Calculated densities for crystals of space group Pm-3m

Using VASP 6.6.1 and RPBE, we determined the densities of 10 crystals of space group Pm-3m. The table summarizes these results. Unlike the other columns, the mean atomic mass was derived from the formula rather than calculated.

```
crystal  mean atomic mass (u)  density (g/cm³)
W                      183.84            16.37
Pd                     106.42             9.59
Bi                     208.98             9.59
Cu                      63.55             7.25
Sb                     121.76             6.57
Sn                     118.71             6.52
Te                     127.60             6.30
Ge                      72.63             5.89
Ti3AlN                  36.92             4.27
P                       30.97             3.49
```

The highest density in the table was found for W, at 16.37 g/cm³, and the lowest for P, at 3.49 g/cm³. The data showed a general tendency for the density to be higher where the mean atomic mass was higher. The tendency did not hold for Te compared with Pd: with a higher mean atomic mass (127.60 u against 106.42 u), Te had a lower density, 6.30 g/cm³ against 9.59 g/cm³. The lower density of Te compared with Pd, despite its heavier atoms, followed from its larger volume per atom, 33.65 Å³ against 18.42 Å³. Density equals mean atomic mass over volume per atom, so the larger volume more than offset the heavier atoms. Sn and Cu also departed from the trend. Although the mean atomic mass of Sn (118.71 u) was higher than that of Cu (63.55 u), the density of Sn was lower, at 6.52 g/cm³ compared with 7.25 g/cm³. Despite heavier atoms, Sn was less dense than Cu. This was explained by the larger volume per atom of Sn, 30.22 Å³ compared with 14.55 Å³, as density is mean atomic mass over volume per atom.